**Calculated volume per atom and density of crystals of three elements**

Calculations with PET-MAD-S 1.6 in UPET provided the volume per atom and density of 9 crystals of three elements, which are listed in the table below. The mean atomic mass in the table is not a calculated result but follows directly from the chemical formula.

| crystal | volume per atom (Å³) | mean atomic mass (u) | density (g/cm³) |
|---|---|---|---|
| Ru2SiC (P2_1) | 12.0 | 60.56 | 8.41 |
| InTlAs2 (P4/mmm) | 25.5 | 117.26 | 7.63 |
| TiWO4 (Cmmm) | 10.8 | 49.28 | 7.59 |
| CuBiH4 (R-3m) | 10.3 | 46.09 | 7.46 |
| ZnHg2Te3 (Imm2) | 33.0 | 141.56 | 7.13 |
| Sr2AuSb (Heusler) | 30.5 | 123.49 | 6.71 |
| Y2AlN3 (P-3m1) | 12.5 | 41.14 | 5.46 |
| LaClO (P4/nmm) | 19.5 | 63.45 | 5.39 |
| TiNbAl4 (P2) | 16.5 | 41.45 | 4.17 |

For most pairs of crystals, the one with the larger volume per atom also has the higher mean atomic mass. The comparison of Y2AlN3 with TiWO4 departs from the trend: the volume per atom is 12.5 Å³ for Y2AlN3 and 10.8 Å³ for TiWO4, but the mean atomic mass is 41.14 u and 49.28 u, so Y2AlN3 has the lower value.